The table below covers 11 crystals that contain oxygen. The band gaps in it were calculated with LDA, using Elk. The structures weren't relaxed again. They had been relaxed with PBEsol before. The mean atomic mass isn't something we calculated. It follows directly from the formula.

```
crystal	structure	mean atomic mass (u)	band gap (eV)
SnSiO4	Cmmm	35.13	2.0
LuOF	R-3m	69.99	5.0
SrMg3O4	Pm-3m	28.07	2.0
KScO2	R-3m	29.01	3.5
GeO2	I4_1/amd	34.88	2.3
KSbO3	R-3	41.77	2.7
PbTiO3	P4mm	60.61	1.7
GeO2	fluorite	34.88	0.0
SrZrAl2O6	P4/mmm	32.88	1.7
AlInO3	R3c	37.96	2.4
PbO	rock salt	111.60	0.0
```

For band gap and mean atomic mass, there's no clear pattern across the table.